Calculated Debye temperature, density and density of states near the Fermi level of crystals that contain tantalum

The Debye temperature, density and density of states near the Fermi level of 7 crystals that contain tantalum are given below. These values come from calculations with PBEsol in GPAW.

```json
[
  {"crystal": "TaNbN2", "structure": "Pmm2", "elastic Debye temperature (K)": 682.2, "density (g/cm³)": 11.790, "DOS within 0.2 eV of the Fermi level (states/eV per atom)": 0.07},
  {"crystal": "TaMoC2", "structure": "P4/mmm", "elastic Debye temperature (K)": 639.4, "density (g/cm³)": 11.809, "DOS within 0.2 eV of the Fermi level (states/eV per atom)": 0.45},
  {"crystal": "ZrTa3C4", "structure": "Pmmm", "elastic Debye temperature (K)": 618.1, "density (g/cm³)": 12.492, "DOS within 0.2 eV of the Fermi level (states/eV per atom)": 0.32},
  {"crystal": "TaNbRu2", "structure": "P4/mmm", "elastic Debye temperature (K)": 351.3, "density (g/cm³)": 12.696, "DOS within 0.2 eV of the Fermi level (states/eV per atom)": 0.88},
  {"crystal": "TaRuGe", "structure": "P-6m2", "elastic Debye temperature (K)": 363.6, "density (g/cm³)": 13.014, "DOS within 0.2 eV of the Fermi level (states/eV per atom)": 0.50},
  {"crystal": "HfTa3C4", "structure": "Pmmm", "elastic Debye temperature (K)": 587.5, "density (g/cm³)": 14.178, "DOS within 0.2 eV of the Fermi level (states/eV per atom)": 0.32},
  {"crystal": "TaPt", "structure": "P4/mmm", "elastic Debye temperature (K)": 338.6, "density (g/cm³)": 19.624, "DOS within 0.2 eV of the Fermi level (states/eV per atom)": 0.57}
]
```

Look at the column for the Debye temperature. Its largest entry, 682.2 K, is that of TaNbN2. Its smallest entry, 338.6 K, is that of TaPt. The Debye temperature and the density are roughly opposed here. A higher Debye temperature generally comes with a lower density. An exception to the trend: HfTa3C4 has a higher Debye temperature than TaNbRu2 (587.5 K against 351.3 K), but a higher density (14.178 g/cm³ against 12.696 g/cm³). We now average the Debye temperature over two groups. For the 3 crystals that contain carbon, the mean is 615.0 K. For all others it is 433.9 K.